**Point defects in crystals that contain indium: change in volume per atom and distance to the site's neighbours**

The table lists the change in volume per atom and distance to the site's neighbours of 8 point defects in crystals that contain indium, calculated with PET-OMat-S+D3(BJ) in UPET 0.3.1.

| crystal | crystal structure | defect | change in volume (%) | mean distance to neighbours (Å) |
|---|---|---|---|---|
| AlInP2 | R3m | 25% Ge, −2.4% biaxial strain in the (0001) plane | 3.8 | 2.607 |
| InAs | wurtzite | Te-doped, cell of 36 atoms | 1.7 | 2.888 |
| Ga3InSe4 | P3m1 | 8.33% Sn | 1.4 | 2.648 |
| Ga3In2As5 | I-4m2 | Ge-doped, cell of 30 atoms | 0.6 | 2.497 |
| In2SeS | R3m | As-doped, cell of 32 atoms | 0.3 | 2.602 |
| GaIn3Se2S2 | P3m1 | 12.5% Cl, −3% biaxial strain in the (0001) plane | 0.3 | 2.563 |
| Ga2In2Se3S | P3m1 | 8.33% As | -0.6 | 2.449 |
| GaInSe2 | P-3m1 | 25% Fe, −1.2% biaxial strain in the (0001) plane | -5.6 | 2.286 |

There is a general tendency for the change in volume per atom to be larger where the distance to the site's neighbours is larger. Compare As-doped In2SeS (distance to the site's neighbours 2.602 Å, change in volume per atom 0.3 %) with Ge-doped Ga3In2As5 (distance to the site's neighbours 2.497 Å, change in volume per atom 0.6 %). The distance to the site's neighbours is larger for As-doped In2SeS, but the change in volume per atom is smaller, contrary to the tendency. Among the 5 crystals that contain gallium, the distance to the site's neighbours averages 2.489 Å, and among the others it averages 2.699 Å. Te-doped InAs has the largest distance to the site's neighbours in the table (2.888 Å). The smallest distance to the site's neighbours is found for GaInSe2 with 25% Fe (2.286 Å).